Ionisation energy, electron affinity and minimum direct gap of films with (11-20) faces

VASP 6.6.1 was used with HSE06 to calculate ionisation energy, electron affinity and minimum direct gap. The calculations cover 7 films with (11-20) faces. The table below gives the results. The crystal structures were relaxed beforehand with PBE.

| crystal | crystal structure | film | ionisation energy (eV) | electron affinity (eV) | minimum direct gap (eV) |
|---|---|---|---|---|---|
| ZnS(11-20) | R3m | 5.8 Å | 6.896 | 3.081 | 3.815 |
| Zn2SeS(11-20) | R3m | 4.0 Å | 6.658 | 2.987 | 3.671 |
| Cd2SeS(11-20) | R3m | 4.3 Å | 6.467 | 3.549 | 2.918 |
| AlP(11-20) | wurtzite | 7.8 Å | 6.352 | 3.682 | 2.670 |
| AlN(11-20) | P6_3/mmc | 9.9 Å | 5.421 | 2.337 | 3.084 |
| SnC(11-20) | wurtzite | 7.2 Å, H-capped | 5.304 | 1.885 | 3.418 |
| SiGe(11-20) | P-3m1 | 7.9 Å, H-capped | 5.163 | 3.059 | 2.415 |

The ionisation energy and the minimum direct gap mostly rise together. Where the ionisation energy is higher, the minimum direct gap is usually larger too. Compare Cd2SeS(11-20) with SnC(11-20). The ionisation energy is 6.467 eV for Cd2SeS(11-20) and 5.304 eV for SnC(11-20), so it is higher for Cd2SeS(11-20). The minimum direct gap is 2.918 eV for Cd2SeS(11-20) and 3.418 eV for SnC(11-20), which is smaller for Cd2SeS(11-20). Of all crystals in the table, ZnS(11-20) has the largest minimum direct gap, with 3.815 eV. SiGe(11-20) has the smallest, with 2.415 eV.